The values below were calculated, not measured. They cover band gap and mean nearest-neighbour distance for 8 crystals that contain carbon and were obtained with vdW-DF2 in VASP. Mean atomic masses were taken from the formulas and were not a result of the calculations.

| crystal | structure | band gap (eV) | mean atomic mass (u) | mean nearest-neighbour distance (Å) |
|---|---|---|---|---|
| HfSiC2 | P-4m2 | 0.00 | 57.6 | 2.0382 |
| Se2C | Pa-3 | 2.34 | 56.7 | 1.7255 |
| ZrSiC2 | P-4m2 | 0.00 | 35.8 | 2.0438 |
| Si7PbC8 | F-43m | 1.91 | 31.2 | 1.9383 |
| Si7SnC8 | F-43m | 1.90 | 25.7 | 1.9320 |
| Si7GeC8 | F-43m | 2.00 | 22.8 | 1.9205 |
| MgZnC2N4 | P2/m | 1.88 | 21.2 | 1.4839 |
| Mg3ZnC4N8 | R-3m | 2.27 | 18.6 | 1.4829 |

A tendency showed between mean nearest-neighbour distance and mean atomic mass: the two mostly rose together. The comparison of Si7PbC8 with Se2C ran the other way. With 1.9383 Å against 1.7255 Å, Si7PbC8 had the larger mean nearest-neighbour distance, yet its mean atomic mass of 31.2 u was lower than the 56.7 u of Se2C. With one element moving down its group, as in Si7GeC8 1.9205 Å, Si7SnC8 1.9320 Å, Si7PbC8 1.9383 Å, the mean nearest-neighbour distance rose every time.